# Crystals that contain indium: minimum direct gap, effective electron mass and effective hole mass

The table lists the minimum direct gap, effective electron mass and effective hole mass of 20 crystals that contain indium, calculated with r2SCAN+rVV10 in VASP. The geometries used here come from a relaxation with r2SCAN. The column of mean atomic mass is derived from the formula alone. These calculations do not show whether all of these crystals can be made. Some of them exist only on paper.

```
crystal	structure	mean atomic mass (u)	minimum direct gap (eV)	electron mass (mₑ)	hole mass (mₑ)
Ga2In4As3P3	P3m1	76.37	0.37	0.05	0.105
Al2Ga3InAs6	P3m1	68.96	0.72	0.09	0.216
Al2In6AsP7	P3m1	64.66	1.42	0.11	0.264
InAgS2	I-42d	71.70	0.77	0.12	0.342
GaInCdTe4	P222	115.34	0.97	0.14	0.263
ZnIn4CdSe8	C2	90.63	1.39	0.14	0.329
Ga3In2P5	R3m	59.37	1.18	0.15	0.250
ScAlIn2N4	I-4m2	44.70	1.66	0.18	0.834
Al2GaIn2N5	I-4m2	42.34	1.34	0.18	0.438
YAl2In2N5	I-4m2	44.25	1.35	0.19	0.769
Ga2In2Te3Se	Fmm2	103.86	0.69	0.20	0.335
ZnIn2S4	I-4	60.47	2.05	0.21	0.479
ScInN2	P3m1	46.95	1.14	0.22	0.562
ScAl2In2N5	I-4m2	39.86	1.53	0.23	0.883
NaInSe2	I-42d	73.94	1.91	0.24	0.554
LiInSeS	I2_12_12_1	58.20	2.38	0.28	0.540
NaInS2	I-42d	50.48	2.49	0.29	0.704
YSc6InN8	C2/m	36.59	0.78	0.31	0.402
NaInO2	I-42d	42.45	1.87	0.32	0.972
CaInBr3	Pnma	78.92	3.17	0.64	1.143
```

In most cases, the crystal with the larger minimum direct gap also has the larger effective hole mass. Al2In6AsP7 and ScInN2 go against this. Al2In6AsP7 has the larger minimum direct gap (1.42 eV against 1.14 eV), yet its effective hole mass is smaller: 0.264 mₑ against 0.562 mₑ. Average minimum direct gap of the 6 crystals that contain gallium: 0.88 eV. Of the others: 1.71 eV.